This page collects calculated gap between filled and empty levels and maximum atomic spin moment for 9 point defects in crystals that contain nitrogen. The calculations used r2SCAN+rVV10 as implemented in the unnamed code. All calculations start from structures relaxed with r2SCAN.

| crystal | crystal structure | defect | gap between filled and empty levels (eV) | max. spin moment of an atom (μB) |
|---|---|---|---|---|
| Ge3N4 | P31c | N vacancy (site 2 of 4), cell of 27 atoms | 0.000 | 0.1 |
| AlGa2In3N6 | Cm | Cd-doped, cell of 36 atoms | 0.000 | 0.2 |
| Al2GaInN4 | P-42m | N interstitial, cell of 65 atoms | 1.412 | 0.2 |
| CaCN2 | R-3m | C vacancy, cell of 51 atoms | 1.736 | 0.4 |
| YN | P6_3/mmc | C-doped, cell of 48 atoms | 0.515 | 0.5 |
| Sc3AlGa2N6 | Cm | Ga vacancy (site 1 of 2), cell of 35 atoms | 0.425 | 0.6 |
| AlN | wurtzite | far pair of Na dopants, cell of 48 atoms | 0.438 | 0.6 |
| Ge2SnN4 | P2_1/m | Ge vacancy (site 1 of 2), cell of 27 atoms | 0.416 | 0.7 |
| InN | wurtzite | 6.25% Mn | 0.000 | 3.4 |

We see no clear link between the maximum atomic spin moment and the gap between filled and empty levels among these crystals.